## Density, mean nearest-neighbour distance and elastic constant C11 calculated for crystals of space group I4_1/amd

Using UPET 0.3.1 with PET-OMAD-S, we calculated the density, mean nearest-neighbour distance and elastic constant C11 of 14 crystals of space group I4_1/amd. The table summarizes the values.

```
crystal  density (g/cm³)  mean nearest-neighbour distance (Å)  C11 (GPa)
ScInN2             6.552                               2.2267        292
InPO4              5.241                               1.6645        236
YVSe4              4.689                               2.3569         86
Ge2C               5.755                               2.0394        187
Al2Mo              5.590                               2.6073        143
BaCu2O2            6.100                               1.9803        107
ZrHfN2            10.682                               2.2382        560
LaPO4              4.659                               1.7027        129
HfO2               8.446                               2.0465        360
LiAg               6.145                               2.7664         61
Si                 3.100                               2.4784        160
WB                15.713                               2.0978        503
LuAsO4             6.654                               1.8173        188
CaCrS4             2.587                               2.1934         61
```

The density and the elastic constant C11 mostly move in the same direction. A crystal with a higher density usually also has a higher elastic constant C11. Comparing LiAg with Si shows an exception. The density of LiAg is higher (6.145 g/cm³ against 3.100 g/cm³), while its elastic constant C11 is lower (61 GPa against 160 GPa).